**The formation energy, volume per atom and effective electron mass of selected crystals of space group P2_1/m, as calculated**

What follows is a table of formation energy, volume per atom and effective electron mass for 9 crystals of space group P2_1/m, computed with VASP at the PBEsol level.

```json
[
  {"crystal": "TaNbO5", "formation energy (eV/atom)": -2.83, "volume per atom (Å³)": 13.830, "electron mass (mₑ)": 0.56},
  {"crystal": "Sc3GaN4", "formation energy (eV/atom)": -1.58, "volume per atom (Å³)": 10.782, "electron mass (mₑ)": 0.31},
  {"crystal": "HfSn2N4", "formation energy (eV/atom)": -0.42, "volume per atom (Å³)": 16.335, "electron mass (mₑ)": 0.29},
  {"crystal": "Li2SiSnCO7", "formation energy (eV/atom)": -2.07, "volume per atom (Å³)": 11.795, "electron mass (mₑ)": 0.61},
  {"crystal": "LaScO3", "formation energy (eV/atom)": -3.56, "volume per atom (Å³)": 15.581, "electron mass (mₑ)": 0.74},
  {"crystal": "Na2SiSnCO7", "formation energy (eV/atom)": -2.05, "volume per atom (Å³)": 13.334, "electron mass (mₑ)": 0.59},
  {"crystal": "K2SiSnCO7", "formation energy (eV/atom)": -2.06, "volume per atom (Å³)": 15.508, "electron mass (mₑ)": 0.67},
  {"crystal": "Ag2SiSnCO7", "formation energy (eV/atom)": -1.47, "volume per atom (Å³)": 13.254, "electron mass (mₑ)": 0.44},
  {"crystal": "NaLi2F3", "formation energy (eV/atom)": -2.85, "volume per atom (Å³)": 9.551, "electron mass (mₑ)": 0.74}
]
```

As a rule, though not without exceptions, the crystals whose formation energy is higher are those whose effective electron mass is smaller. One departure from this trend is K2SiSnCO7: its formation energy of -2.06 eV/atom is higher than that of TaNbO5 (-2.83 eV/atom), yet its effective electron mass, 0.67 mₑ, is larger than the 0.56 mₑ of TaNbO5. Splitting the table into the 6 crystals that contain oxygen and all others gives mean effective electron masses of 0.60 mₑ and 0.45 mₑ, respectively.